With PBEsol+U in the unnamed code, the density, volume per atom and bulk modulus were calculated for 11 crystals of three elements, and the table collects the results. The mean atomic mass comes from the formula, not from the calculations.

| crystal | structure | density (g/cm³) | volume per atom (Å³) | mean atomic mass (u) | bulk modulus (GPa) |
|---|---|---|---|---|---|
| ScAgO2 | R-3m | 5.7 | 13.52 | 46.2 | 138 |
| V4N3O | Pm-3m | 6.3 | 8.62 | 32.7 | 315 |
| ScAuO2 | R-3m | 8.4 | 13.54 | 68.5 | 150 |
| CuScO2 | R-3m | 4.6 | 12.61 | 35.1 | 145 |
| TiSiO4 | Cmmm | 4.2 | 9.14 | 23.3 | 257 |
| SrCeO3 | P3m1 | 6.1 | 15.07 | 55.1 | 113 |
| TiSiO4 | F-43m | 1.9 | 20.70 | 23.3 | 116 |
| MgZnSe2 | P3m1 | 4.2 | 24.31 | 61.9 | 54 |
| SnSiO4 | F-43m | 2.6 | 22.37 | 35.1 | 110 |
| Zn2TeSe | P3m1 | 5.5 | 25.27 | 84.3 | 55 |
| LiCuS | half-Heusler | 4.1 | 14.00 | 34.2 | 72 |

Of the crystals listed, V4N3O has the highest bulk modulus, at 315 GPa, and MgZnSe2 the lowest bulk modulus, at 54 GPa. Crystals with a larger volume per atom tend to have a lower bulk modulus.

A counterexample is TiSiO4 (F-43m), whose volume per atom of 20.70 Å³ is larger than the 14.00 Å³ of LiCuS, while its bulk modulus, 116 GPa, is higher than the 72 GPa found for LiCuS. Among the crystals, 8 contain oxygen. Their mean bulk modulus is 168 GPa, that of the others 60 GPa.